For 12 crystals that contain chlorine, the net spin moments per atom given here were obtained from calculations with r2SCAN, performed in VASP. The calculations rest on crystal structures obtained beforehand by relaxation with PBEsol. The column for mean atomic mass is derived from the composition of each crystal rather than from the calculations.

| crystal | mean atomic mass (u) | net moment per atom (μB) |
|---|---|---|
| Ca2FeCl2O2 (I4/mmm) | 34.1 | 0.52 |
| Mg2Cr2P2BrCl (Cmm2) | 41.2 | 1.00 |
| Co2NCl (P3m1) | 41.8 | 0.81 |
| ZrVCl6 (Fm-3m) | 44.4 | 0.38 |
| Ni2PCl (P3m1) | 46.0 | 0.21 |
| Na2ReCl6 (Fm-3m) | 49.4 | 0.33 |
| V2Sb2P3Cl3 (Pmm2) | 54.5 | 0.45 |
| CsNiCl3 (P6_3/mmc) | 59.6 | 0.40 |
| EuSnCl2O2 (P4mm) | 62.3 | 1.05 |
| GdCl3 (P6_3/m) | 65.9 | 1.75 |
| EuHfCl2O2 (P4mm) | 72.2 | 1.15 |
| Cs2OsBr3Cl3 (Fmm2) | 89.1 | 0.22 |

The mean atomic mass does not follow the net spin moment per atom in any recognizable way across the crystals listed.